We calculated the Fermi velocities of 14 crystals that contain zirconium with WC. The calculations were run in FLEUR, and the results are collected in the table below. All structures were first relaxed with r2SCAN. Only then were the listed properties calculated, with a different method. Unlike the other columns, the mean atomic mass was not calculated but simply taken from the formula.

```
crystal           mean Fermi velocity (×10⁵ m/s)  mean atomic mass (u)
ZrC2 (P6/mmm)                                8.0                 38.42
ZrC (rock salt)                              5.3                 51.62
ZrCo (CsCl type)                             3.6                 75.08
ZrNbN2 (P4/mmm)                              8.3                 53.04
ZrC (NiAs type)                              6.7                 51.62
ZrCu (P4/nmm)                                4.8                 77.39
ZrTiSiGe (Pmmm)                              3.6                 59.95
ZrHfN2 (P-3m1)                               4.1                 74.43
ZrTe (WC type)                               2.6                109.41
ZrHfSi2 (P4/mmm)                             3.8                 81.47
ZrTaC (P3m1)                                 2.8                 94.73
ZrP2 (P6/mmm)                                7.2                 51.06
Zr2SiGe (C2/m)                               3.8                 70.79
Zr2Pd (I4/mmm)                               4.1                 96.29
```

The Fermi velocity ranges from 2.6 ×10⁵ m/s for ZrTe to 8.3 ×10⁵ m/s for ZrNbN2. Broadly, the mean atomic mass moves against the Fermi velocity: a higher Fermi velocity mostly goes with a lower mean atomic mass. One exception is ZrCu. Its Fermi velocity is higher than that of ZrTiSiGe (4.8 ×10⁵ m/s against 3.6 ×10⁵ m/s), yet its mean atomic mass is higher (77.39 u against 59.95 u).